Below are 9 crystals that contain boron. For each, the Poisson's ratio, mean nearest-neighbour distance and elastic constant C13 are given. The values come from PET-OMat-S calculations in UPET.

| crystal | structure | Poisson's ratio | mean nearest-neighbour distance (Å) | C13 (GPa) |
|---|---|---|---|---|
| ScGaB2O6 | R-3 | 0.272 | 1.53 | 91.32 |
| Li6Si2B | P-62m | 0.287 | 2.46 | 0.73 |
| Mg3BN3 | P4/mmm | 0.287 | 1.77 | 56.55 |
| TiB | I4_1/amd | 0.169 | 2.10 | 95.76 |
| Ga2BP3 | I-4m2 | 0.235 | 2.21 | 65.34 |
| Al8Si5B | R-3m | 0.425 | 2.44 | 44.53 |
| LaVBN | P4/nmm | 0.272 | 1.98 | 48.48 |
| Al3GaB2Sb6 | P31m | 0.255 | 2.47 | 29.37 |
| InBSb2 | R3m | 0.346 | 2.45 | 50.98 |

There is a negative tendency. Where the elastic constant C13 is higher, the mean nearest-neighbour distance is mostly smaller. An exception: TiB has a higher elastic constant C13 than Mg3BN3 (95.76 GPa against 56.55 GPa). Its mean nearest-neighbour distance is larger all the same (2.10 Å against 1.77 Å). Ga2BP3 is also an exception. Its elastic constant C13 is higher than that of LaVBN, 65.34 GPa against 48.48 GPa. Yet its mean nearest-neighbour distance is larger: 2.21 Å against 1.98 Å. Al3GaB2Sb6 has the largest mean nearest-neighbour distance in the table, 2.47 Å. ScGaB2O6 has the smallest mean nearest-neighbour distance, 1.53 Å.